Band gap, volume per atom and shortest interatomic distance for crystals that contain selenium

This table holds calculated band gap, volume per atom and shortest interatomic distance for 9 crystals that contain selenium. The method was PBE+D3(BJ), and the program was the unnamed code.

| crystal | structure | band gap (eV) | volume per atom (Å³) | shortest distance (Å) |
|---|---|---|---|---|
| GaSe | R3m | 0.8 | 24.43 | 2.44 |
| MoSe2 | 2H-MoS2 type | 0.7 | 19.73 | 2.53 |
| WSe2 | 2H-MoS2 type | 0.9 | 19.84 | 2.53 |
| PtSe2 | 2H-MoS2 type | 0.0 | 20.18 | 2.56 |
| GeSe | GeS type | 0.7 | 23.54 | 2.58 |
| ZrSe2 | CdI2 type | 0.0 | 24.29 | 2.68 |
| SnSe | GeS type | 0.5 | 26.26 | 2.77 |
| SnSe2 | 2H-MoS2 type | 0.0 | 24.41 | 2.81 |
| Bi2Se3 | tetradymite | 0.2 | 28.21 | 2.86 |

A larger band gap usually goes with a smaller shortest interatomic distance in this table. Not all pairs follow the trend. SnSe has a larger band gap than PtSe2 (0.5 eV vs. 0.0 eV). Its shortest interatomic distance is larger, though: 2.77 Å vs. 2.56 Å.